The shortest interatomic distance and c/a ratio of elemental crystals

Using r2SCAN calculations run in the unnamed code, the shortest interatomic distance and c/a ratio were determined for 6 elemental crystals. The results are shown below.

```
crystal  structure  shortest distance (Å)   c/a
Os             hcp                  2.677  1.58
Zr             hcp                  3.187  1.59
S           P3_221                  2.063  0.56
Sn        I4_1/amd                  3.050  0.54
Ti          P6/mmm                  2.637  0.62
La        P6_3/mmc                  3.718  3.18
```

Of the crystals listed, La has the largest shortest interatomic distance (3.718 Å), while the smallest shortest interatomic distance belongs to S (2.063 Å). Sorting the crystals by shortest interatomic distance reveals a general tendency for the c/a ratio to be larger where the shortest interatomic distance is larger. The trend does not hold for every pair. For Sn the shortest interatomic distance is 3.050 Å, larger than the 2.637 Å of Ti, but the c/a ratio of Sn is 0.54, which is smaller than the 0.62 found for Ti.